Calculated effective electron mass and band gap for crystals that contain indium

This table contains calculated values of the effective electron mass and band gap for 15 crystals that contain indium. The calculations were made with rev-vdW-DF2 in CP2K. The crystal structures were relaxed with PBEsol before these calculations. The mean atomic mass is not a calculated result but follows from the formula.

| crystal | mean atomic mass (u) | electron mass (mₑ) | band gap (eV) |
|---|---|---|---|
| Sc2InBN4 (P2/m) | 34 | 0.3 | 0.31 |
| GaInTl2Se4 (I-42m) | 114 | 0.4 | 0.37 |
| Al2In5N7 (C2) | 52 | 0.1 | 0.59 |
| YSc2InN4 (P2/m) | 44 | 0.3 | 0.77 |
| Al2GaIn3N6 (Cm) | 46 | 0.1 | 0.92 |
| Sc4InN5 (I4/m) | 36 | 0.6 | 0.97 |
| YSc2In2N5 (Immm) | 48 | 0.3 | 1.06 |
| AlGaIn3P5 (Imm2) | 60 | 0.1 | 1.08 |
| Sc3In2N5 (C2/m) | 43 | 0.5 | 1.19 |
| AlInP2 (P3m1) | 51 | 0.4 | 1.45 |
| AlGa9In2N12 (Cm) | 44 | 0.2 | 1.49 |
| GaInO3 (P6_3/mmc) | 47 | 0.2 | 1.49 |
| Al2Ga9InN12 (Cm) | 40 | 0.2 | 1.95 |
| In2Ge2O7 (C2/m) | 44 | 0.2 | 1.96 |
| LiHf2InO6 (Pmm2) | 57 | 0.5 | 2.11 |

The largest band gap in the table is found for LiHf2InO6 (2.11 eV), the smallest for Sc2InBN4 (0.31 eV). The band gap and the effective electron mass do not appear to be related in any clear way here. Crystals that contain oxygen, 3 in number, have a mean band gap of 1.85 eV. For the others the mean is 1.01 eV.